This entry collects mean nearest-neighbour distance and density of 9 crystals of space group Fd-3m. We calculated everything with PET-OMat-S+D3(BJ), using UPET. Mean atomic mass comes straight from the formula, not from the calculations.

\begin{tabular}{lrrr}
\hline
crystal & mean nearest-neighbour distance (Å) & mean atomic mass (u) & density (g/cm³) \\
\hline
Zr4Ru2N & 2.4554 & 83 & 8.4 \\
La2Hf2O7 & 2.1524 & 68 & 8.0 \\
Sm2Hf2O7 & 2.1329 & 70 & 8.6 \\
Hf3N4 & 2.1035 & 84 & 10.7 \\
Yb2Ti2O7 & 2.0118 & 50 & 7.4 \\
Y2Mn2O7 & 1.9952 & 36 & 5.4 \\
Ge3N4 & 1.9283 & 39 & 6.5 \\
Si3N4 & 1.8034 & 20 & 4.0 \\
GeO2 & 1.7255 & 35 & 2.7 \\
\hline
\end{tabular}

The mean nearest-neighbour distance of Zr4Ru2N is largest in the table at 2.4554 Å, while that of GeO2 is smallest at 1.7255 Å. Mean nearest-neighbour distance and mean atomic mass tend to go up together here: where the mean nearest-neighbour distance is larger, the mean atomic mass is mostly higher as well. Not every pair follows it. For La2Hf2O7 the mean nearest-neighbour distance is 2.1524 Å and for Hf3N4 it is 2.1035 Å, but the mean atomic mass of La2Hf2O7 (68 u) is lower than that of Hf3N4 (84 u).